Calculated density and mean nearest-neighbour distance for crystals of space group P6_3/mmc

The values in the table were obtained from PBE calculations in VASP and cover the density and mean nearest-neighbour distance of 15 crystals of space group P6_3/mmc.

```
crystal  density (g/cm³)  mean nearest-neighbour distance (Å)
Ti3C2              4.489                                 2.09
InAuO2             9.295                                 2.10
MnBe2              4.838                                 2.16
Hf4AlN3           11.846                                 2.33
NiPtSi            12.139                                 2.44
TaCr2             11.361                                 2.56
Ta2Ga             14.008                                 2.70
GaIr3             18.375                                 2.71
LaTiGe3            6.514                                 2.72
ZrRe2             14.642                                 2.76
CaAgAs             5.385                                 2.81
LaAl3              4.084                                 2.89
RbH                2.172                                 2.91
PrCdAu            10.231                                 3.01
LiHg3             11.214                                 3.02
```

Comparing the density with the mean nearest-neighbour distance gave no clear pattern for the crystals in the table. As is usual for PBE, the calculated volumes tended to be a little too large and the densities a little too low.